**A survey of net spin moment per atom outside the frozen 4f shells, formation energy and volume per atom in crystals of space group R-3m**

Listed below are 7 crystals of space group R-3m together with their net spin moment per atom outside the frozen 4f shells, formation energy and volume per atom, as calculated with PBE in VASP 6.6.1. Unlike the other columns, the mean atomic mass is not calculated but read off from the formula.

\begin{tabular}{lrrrr}
\hline
crystal & net moment per atom, without frozen 4f (μB) & formation energy (eV/atom) & volume per atom (Å³) & mean atomic mass (u) \\
\hline
HoCo12B6 & 0.369 & -0.35 & 9.87 & 49.32 \\
DyCo2Ir & 0.583 & -0.31 & 15.51 & 118.15 \\
DyInNi3Cu2 & 0.000 & -0.29 & 14.87 & 82.93 \\
Tb2Zn2Fe5 & 0.000 & -0.10 & 15.89 & 80.87 \\
HoMn12C6 & 0.515 & -0.07 & 9.81 & 47.17 \\
Sm2Ga2Fe15 & 1.508 & -0.03 & 13.57 & 67.25 \\
Ho2Cr15Ga2B3 & 0.000 & 0.01 & 12.89 & 58.26 \\
\hline
\end{tabular}

The volume per atom does not follow the net spin moment per atom outside the frozen 4f shells in any recognisable way across this set.